# Calculated electron affinity, band gap and ionisation energy for films that contain magnesium

For 12 films that contain magnesium, HSE06@PBE calculations in GPAW yield the electron affinity, band gap and ionisation energy shown in the table. These calculations use structures previously relaxed with PBEsol.

| crystal | crystal structure | film | electron affinity (eV) | band gap (eV) | ionisation energy (eV) |
|---|---|---|---|---|---|
| MgCdSe2(11-20) | R-3m | 7.9 Å | 4.2 | 1.4 | 5.58 |
| MgGeAs2(010) | Pna2_1 | 8.4 Å | 3.9 | 1.7 | 5.61 |
| MgGeN2(11-20) | R-3m | 8.9 Å | 3.5 | 1.8 | 5.25 |
| MgCdTeS(11-20) | P3m1 | 6.5 Å | 3.4 | 2.9 | 6.30 |
| MgZnHgS3(11-20) | P3m1 | 6.0 Å | 3.6 | 3.0 | 6.62 |
| Mg3ZnO4(010) | C2/m | 7.5 Å | 2.9 | 3.0 | 5.96 |
| MgZnCd2S4(11-20) | P3m1 | 10.0 Å | 3.6 | 3.1 | 6.72 |
| MgZnSe2(11-20) | – | 8 Å, Se at the surface | 3.3 | 3.4 | 6.70 |
| Mg2Pt3O8(0001) | R-3m | 4.8 Å | 2.3 | 3.4 | 5.72 |
| MgZnTe2(11-20) | P3m1 | 4.4 Å | 2.7 | 3.6 | 6.32 |
| MgS(001) | rock salt | 5.2 Å | 2.1 | 4.3 | 6.45 |
| MgZn3S4(11-20) | P3m1 | 3.8 Å | 2.9 | 4.4 | 7.24 |

A larger band gap usually goes with a smaller electron affinity in this set. Compare MgZnCd2S4(11-20) and MgCdTeS(11-20). The band gap of MgZnCd2S4(11-20) is larger, 3.1 eV against 2.9 eV, yet its electron affinity of 3.6 eV is larger than the 3.4 eV of MgCdTeS(11-20).